For this report I calculated the formation energy, maximum atomic spin moment, density and mean nearest-neighbour distance of 10 crystals that contain vanadium with r2SCAN, using the unnamed plane-wave code, and the results are collected in the table.

| crystal | structure | formation energy (eV/atom) | max. spin moment of an atom (μB) | density (g/cm³) | mean nearest-neighbour distance (Å) |
|---|---|---|---|---|---|
| Ti3VO8 | Immm | -3.127 | 0.9 | 4.36 | 1.9322 |
| VTl2CS | P-6m2 | 0.131 | 1.1 | 8.19 | 2.4932 |
| VWO4 | P2_1/m | -2.262 | 1.2 | 7.34 | 1.9078 |
| V3WO8 | C2/m | -2.565 | 1.3 | 6.23 | 1.9266 |
| NbVSe4 | Pmma | -0.565 | 1.5 | 3.44 | 2.4058 |
| LiVS2 | P-3m1 | -1.377 | 1.7 | 3.18 | 2.4842 |
| Hf3VN4 | Pmmm | -1.746 | 2.0 | 11.93 | 2.2216 |
| VCo2SiGe | Cmcm | -0.103 | 2.1 | 6.79 | 2.3276 |
| Mg3VO4 | Pm-3m | -2.765 | 2.2 | 4.10 | 2.1181 |
| Ca3VSe4 | Pm-3m | -1.906 | 2.7 | 4.15 | 2.8994 |

Of all the crystals in the table, Ca3VSe4 has the largest mean nearest-neighbour distance (2.8994 Å) and VWO4 the smallest (1.9078 Å). There is a rough trend in the table. The crystals with a larger mean nearest-neighbour distance usually also have a higher formation energy. An example that breaks the pattern is Ca3VSe4 compared with VCo2SiGe. Its mean nearest-neighbour distance (2.8994 Å) is larger than that of VCo2SiGe (2.3276 Å), and still its formation energy (-1.906 eV/atom) is lower than the -0.103 eV/atom of VCo2SiGe. Likewise, Ti3VO8 has a larger mean nearest-neighbour distance than VWO4 (1.9322 Å and 1.9078 Å), while the formation energy I calculated for Ti3VO8, -3.127 eV/atom, is lower than the -2.262 eV/atom I got for VWO4. Although the mean nearest-neighbour distance of VTl2CS (2.4932 Å) hardly differs from that of LiVS2 (2.4842 Å), the formation energy is 0.131 eV/atom in one case and -1.377 eV/atom in the other.